Table of minimum optical phonon frequency, maximum zone-centre phonon frequency without LO shift and formation energy for crystals that contain copper

The following entries cover 13 crystals that contain copper. Their minimum optical phonon frequency, maximum zone-centre phonon frequency without LO shift and formation energy are calculated values, obtained with MACE-MPA-0 in MACE.

```
crystal       structure  min. optical phonon at Γ (cm⁻¹)  max. phonon at Γ, no LO shift (cm⁻¹)  formation energy (eV/atom)
InCuO            P4_222                           -71.38                                 588.0                     -0.5229
CuAgBi2O4         P-6m2                            21.22                                 586.6                     -0.9539
RbAlCuN2          P-4m2                            59.57                                 505.7                     -0.1787
MgCuO2             Amm2                           124.29                                 449.9                     -1.6793
NiCuS2            P-6m2                           -49.78                                 338.4                     -0.1993
Al2CoCuRu2         Cmmm                            80.31                                 329.1                     -0.2992
AlCu5              P2/m                            81.25                                 290.2                     -0.0906
InCuSeS            Pmm2                            54.88                                 262.5                     -0.4682
NiCu               R-3m                           120.60                                 259.1                      0.0162
GaInNi2Cu2        P-6m2                           -54.75                                 258.3                     -0.0571
Ti2CoCu3W2         I4mm                            15.59                                 239.3                      0.0507
CoNi2Cu3Sn2          Pm                            77.07                                 217.2                     -0.0219
Cu2Ag2Au3Sn2       P3m1                            22.54                                 143.0                     -0.0063
```

No crystal in the table exceeds the formation energy of Ti2CoCu3W2, which is 0.0507 eV/atom, and none falls below that of MgCuO2, which is -1.6793 eV/atom. As a rule, though not without exceptions, the crystals whose maximum zone-centre phonon frequency without LO shift is higher have the lower formation energy. One exception is RbAlCuN2: its maximum zone-centre phonon frequency without LO shift of 505.7 cm⁻¹ is higher than the 262.5 cm⁻¹ of InCuSeS, but its formation energy, -0.1787 eV/atom, is higher than that of InCuSeS, -0.4682 eV/atom. A further exception is found in InCuO and MgCuO2. Although the maximum zone-centre phonon frequency without LO shift of InCuO is higher, at 588.0 cm⁻¹ compared with 449.9 cm⁻¹, its formation energy (-0.5229 eV/atom) is higher than that of MgCuO2 (-1.6793 eV/atom). Among the entries, 3 crystals contain oxygen. Their mean formation energy is -1.0520 eV/atom, while that of the others is -0.1254 eV/atom. Negative entries in the phonon table should be read as imaginary frequencies. Where one occurs, the structure is not stable in the form given.